Table of density of states near the Fermi level and minimum optical phonon frequency for crystals that contain cobalt

This table collects calculated density of states near the Fermi level and minimum optical phonon frequency for 10 crystals that contain cobalt, obtained with LDA in SIESTA.

| crystal | DOS within 0.2 eV of the Fermi level (states/eV per atom) | min. optical phonon at Γ (cm⁻¹) |
|---|---|---|
| TiAl5CoW (P4/mmm) | 0.69 | 84.3 |
| CoSi2 (fluorite) | 0.33 | 351.6 |
| Al2CoCu (P4/mmm) | 0.46 | 168.4 |
| Co2NiSn (P4/mmm) | 1.37 | 130.1 |
| CoCu2 (fluorite) | 1.80 | 198.1 |
| TaCo2Cu (P4/mmm) | 0.16 | 154.3 |
| Al2CoMo (P4/mmm) | 0.60 | 135.2 |
| CoPdMo2Si2 (R-3m) | 0.65 | 128.5 |
| TaCo2Rh (P4/mmm) | 0.85 | 137.7 |
| CoO (P4_2/mmc) | 1.10 | 194.3 |

The highest density of states near the Fermi level in the table belongs to CoCu2, at 1.80 states/eV per atom, and the lowest to TaCo2Cu, at 0.16 states/eV per atom. Within this table, the minimum optical phonon frequency cannot be read from the density of states near the Fermi level.